### Crystals of three elements: degree of spin polarisation near the Fermi level and density of states near the Fermi level

For 10 crystals of three elements we calculated the degree of spin polarisation near the Fermi level and density of states near the Fermi level with PBEsol, using VASP. The results are collected in the table below.

\begin{tabular}{lrrr}
\hline
crystal & structure & degree of spin polarisation (\%) & DOS within 0.2 eV of the Fermi level (states/eV per atom) \\
\hline
VPbO3 & cubic perovskite & 16.42 & 0.35 \\
MnCrF4 & Cmmm & 100.00 & 0.36 \\
Fe3NiB4 & Imm2 & 54.71 & 0.53 \\
TiGaO3 & R3c & 96.59 & 0.56 \\
Mn4Al5Fe & P4/mmm & 5.77 & 0.69 \\
Fe3Pd2Re3 & Amm2 & 28.64 & 0.85 \\
EuMn2P2 & P-3m1 & 39.49 & 0.87 \\
Fe2Co3Pd3 & R-3m & 71.47 & 1.01 \\
MnCoPd6 & P4/mmm & 42.32 & 1.17 \\
NiRh2Sn & Heusler & 68.97 & 1.26 \\
\hline
\end{tabular}

For the crystals in the table, the degree of spin polarisation near the Fermi level and the density of states near the Fermi level appear to be unrelated.